Band gap, formation energy and effective hole mass computed for a set of crystals of four elements

This table gives computed band gap, formation energy and effective hole mass for 7 crystals of four elements. The calculations used PBEsol as implemented in VASP 6.6.1.

| crystal | structure | band gap (eV) | formation energy (eV/atom) | hole mass (mₑ) |
|---|---|---|---|---|
| Li3La2YO6 | C2/m | 3.13 | -2.83 | 2.3 |
| Mg8ZnCdO10 | C2/m | 2.70 | -2.48 | 2.0 |
| LuScIn2O6 | I-42m | 1.67 | -2.15 | 0.8 |
| Ca2Zn2SeS3 | P3m1 | 1.44 | -1.22 | 0.4 |
| Ag4SeSO8 | F222 | 0.49 | -0.68 | 1.2 |
| ZnCd3Se2S2 | Cmm2 | 0.82 | -0.61 | 0.2 |
| Al6InSb5As2 | Imm2 | 0.69 | -0.16 | 0.2 |

Crystals with a larger effective hole mass tend to have a lower formation energy. The trend is not strict. Ag4SeSO8 and LuScIn2O6 form an exception. Ag4SeSO8 leads in effective hole mass, with 1.2 mₑ against 0.8 mₑ. Its formation energy is higher nonetheless, with -0.68 eV/atom against -2.15 eV/atom. Averaged over the 4 crystals that contain oxygen, the effective hole mass is 1.6 mₑ. The other crystals give a mean of 0.3 mₑ.